Films with (111) faces, with calculated net spin moment per atom, work function and density of states near the Fermi level

This table holds calculated net spin moment per atom, work function and density of states near the Fermi level for 12 films with (111) faces. The method was PBEsol, and the program SIESTA. Before these calculations, the structures were relaxed with PBE, which is not the method used here.

| crystal | crystal structure | film | net moment per atom (μB) | work function (eV) | DOS within 0.2 eV of the Fermi level (states/eV per atom) |
|---|---|---|---|---|---|
| Mn3Fe3Pt2(111) | – | 9 Å, Mn at the surface | 2.5 | 4.560 | 1.1 |
| Fe(111) | bcc | 9.0 Å | 2.5 | 3.545 | 1.1 |
| Fe3Pt(111) | – | 9 Å, Fe at the surface | 2.2 | 4.778 | 1.2 |
| Fe3Ni3Pt2(111) | – | 9 Å, Ni at the surface | 1.5 | 4.976 | 1.0 |
| MnNi3(111) | Cu3Au type | 6.2 Å | 1.3 | 4.660 | 1.3 |
| FeNi3(111) | Cu3Au type | 8.2 Å | 1.2 | 5.006 | 0.9 |
| MnNi6Pt(111) | – | 8 Å, Mn at the surface | 1.0 | 4.704 | 1.3 |
| Fe3Pt2Os3(111) | – | 9 Å, Os at the surface | 1.0 | 5.585 | 1.1 |
| FeNi6Pt(111) | – | 8 Å, Fe at the surface | 0.9 | 4.801 | 1.4 |
| Ni3Pt(111) | – | 8 Å, Pt at the surface | 0.7 | 5.080 | 1.7 |
| Ni6PtGe(111) | – | 8 Å, Ge at the surface | 0.4 | 4.789 | 1.6 |
| VPt3(111) | Cu3Au type | 11.3 Å | 0.2 | 5.328 | 1.2 |

Although Fe3Pt(111) and Ni6PtGe(111) are close in work function, at 4.778 eV and 4.789 eV, their net spin moment per atom is 2.2 μB and 0.4 μB respectively. The data indicate that a smaller net spin moment per atom is usually found alongside a larger work function.

Fe3Ni3Pt2(111) and MnNi6Pt(111) do not follow the tendency. The work function is 4.976 eV for Fe3Ni3Pt2(111) and 4.704 eV for MnNi6Pt(111), so larger for Fe3Ni3Pt2(111), while the net spin moment per atom of Fe3Ni3Pt2(111) (1.5 μB) is larger than that of MnNi6Pt(111) (1.0 μB). A further exception concerns Fe3Pt2Os3(111) and Ni6PtGe(111). Fe3Pt2Os3(111) has the larger work function of the two (5.585 eV against 4.789 eV), yet its net spin moment per atom is larger than that of Ni6PtGe(111) (1.0 μB against 0.4 μB).